## Crystals of three elements: density and volume per atom

Below are the density and volume per atom of 8 crystals of three elements. None of these values is measured: each was calculated with PBE, using VASP 6.6.1.

\begin{tabular}{lrr}
\hline
crystal & density (g/cm³) & volume per atom (Å³) \\
\hline
AlIn3N4 (Cmmm) & 7.416 & 12.0 \\
SiSn2Pb5 (P3m1) & 6.992 & 38.6 \\
Si2SnPb5 (P3m1) & 6.915 & 36.3 \\
CdHg3S4 (P-43m) & 6.526 & 26.8 \\
CrMoB4 (R-3m) & 6.200 & 8.5 \\
Sr3HfF10 (Pmmm) & 5.393 & 13.9 \\
SiGe4Sn3 (Amm2) & 5.008 & 28.0 \\
AlSbO4 (P3\_221) & 3.592 & 16.4 \\
\hline
\end{tabular}

In this table there is no clear relation between the volume per atom and the density. The density of a crystal is its mean atomic mass divided by its volume per atom. With the mass in u and the volume in Å³, multiplying by 1.6605 gives the density in g/cm³. Of the crystals in the table, AlIn3N4 has the highest density (7.416 g/cm³) and AlSbO4 the lowest density (3.592 g/cm³).